For 11 films with (111) faces, the work function and net spin moment per atom were calculated with PBEsol using VASP, and the results are collected in the following table. The crystal structures were relaxed beforehand with a different method, PBE.

```
crystal         crystal structure                     film  work function (eV)  net moment per atom (μB)
Ni3Pt(111)                      –   8 Å, Pt at the surface                 5.3                      0.64
Co(111)                       fcc                    8.1 Å                 5.1                      1.70
Ni6PtGe(111)                    –   8 Å, Ge at the surface                 5.0                      0.35
Fe3Pt(111)             Cu3Au type                    6.5 Å                 4.9                      2.28
Ag2Ru(111)           antifluorite                    7.2 Å                 4.9                      0.67
Fe3Pd(111)             Cu3Au type                    4.3 Å                 4.7                      2.25
Fe3Ge(111)             Cu3Au type                   10.5 Å                 4.7                      1.67
Nb2Co3Ir3(111)                  –   9 Å, Co at the surface                 4.6                      0.43
Ti3Ag(111)             Cu3Au type                    9.5 Å                 4.2                      0.15
Fe(111)                       bcc                    9.0 Å                 4.0                      2.50
TiBe3B2(111)                    –  11 Å, Ti at the surface                 3.9                      0.14
```

For the crystals listed, the work function and the net spin moment per atom appear to vary independently of each other. The 3 crystals that contain platinum have a mean work function of 5.1 eV, compared with 4.5 eV for the others.